For 9 crystals of space group P4/mmm that contain platinum, the Fermi velocity and density of states near the Fermi level were calculated with r2SCAN using GPAW, and the results are collected in the following table. Prior to the calculations reported here, each structure was relaxed with PBEsol. The mean atomic mass follows from the chemical formula alone and is not a result of the calculations.

| crystal | mean Fermi velocity (×10⁵ m/s) | DOS within 0.2 eV of the Fermi level (states/eV per atom) | mean atomic mass (u) |
|---|---|---|---|
| PdPt | 3.564 | 1.665 | 150.8 |
| CrPt | 4.301 | 1.001 | 123.5 |
| FeCo2Pt | 4.321 | 0.708 | 92.2 |
| CoPt | 4.694 | 0.736 | 127.0 |
| Al2PtIr | 5.623 | 0.377 | 110.3 |
| FePt | 5.873 | 0.562 | 125.5 |
| Al2PtRh | 6.226 | 0.372 | 88.0 |
| Al2CoPt | 7.702 | 0.257 | 77.0 |
| ZnPt | 12.279 | 0.204 | 130.2 |

In most cases, a crystal with a higher Fermi velocity has a lower density of states near the Fermi level. An exception to the tendency is found in CoPt and FeCo2Pt, where the Fermi velocity is higher for CoPt (4.694 ×10⁵ m/s versus 4.321 ×10⁵ m/s) while the density of states near the Fermi level of CoPt is higher (0.736 states/eV per atom versus 0.708 states/eV per atom). The Fermi velocity spans from 3.564 ×10⁵ m/s for PdPt up to 12.279 ×10⁵ m/s for ZnPt.